Films that contain mercury: electron affinity, band gap, ionisation energy and surface energy from calculation

This table gathers electron affinity, band gap, ionisation energy and surface energy for 13 films that contain mercury. All of them came from PBEsol calculations run in VASP.

| crystal | crystal structure | film | electron affinity (eV) | band gap (eV) | ionisation energy (eV) | surface energy (J/m²) |
|---|---|---|---|---|---|---|
| Zn4HgS5(11-20) | R3m | 3.8 Å | 3.7 | 2.277 | 5.98 | 0.34 |
| Zn3Hg2SeS4(11-20) | R3m | 7.9 Å | 4.3 | 1.594 | 5.93 | 0.29 |
| MgZnHgS3(11-20) | P3m1 | 6.0 Å | 4.0 | 1.965 | 5.92 | 0.44 |
| Mg3HgSe2S2(11-20) | P3m1 | 10.4 Å | 4.1 | 1.759 | 5.90 | 0.44 |
| ZnCd2HgO4(11-20) | P3m1 | 6.9 Å | 5.0 | 0.785 | 5.80 | 0.56 |
| MgHg2SeS2(11-20) | P3m1 | 8.4 Å | 4.5 | 1.234 | 5.76 | 0.30 |
| CdHg2Se3(11-20) | P3m1 | 4.3 Å | 4.1 | 1.346 | 5.45 | 0.20 |
| MgHgTeSe(11-20) | R3m | 11.1 Å | 4.4 | 0.998 | 5.38 | 0.27 |
| HgCdTe2(100) | Pmn2_1 | 6.9 Å | 3.9 | 1.433 | 5.31 | 0.20 |
| Hg4TeSeS2(010) | Cm | 8.6 Å | 4.6 | 0.670 | 5.29 | 0.15 |
| MgHg2Te3(100) | I-4m2 | 4.6 Å | 3.8 | 1.478 | 5.28 | 0.20 |
| Cd4HgTe4Se(100) | Imm2 | 6.8 Å | 3.9 | 1.306 | 5.25 | 0.27 |
| Zn2HgTe2Se(100) | Imm2 | 6.4 Å | 4.0 | 1.227 | 5.19 | 0.29 |

Among these crystals, Zn4HgS5(11-20) had the largest band gap, at 2.277 eV, and Hg4TeSeS2(010) the smallest, at 0.670 eV. The electron affinity and the band gap tended to move in opposite directions in this table. One exception was Zn3Hg2SeS4(11-20) compared with Cd4HgTe4Se(100). Its electron affinity was larger, at 4.3 eV versus 3.9 eV, but its band gap, at 1.594 eV, was larger than the 1.306 eV of Cd4HgTe4Se(100).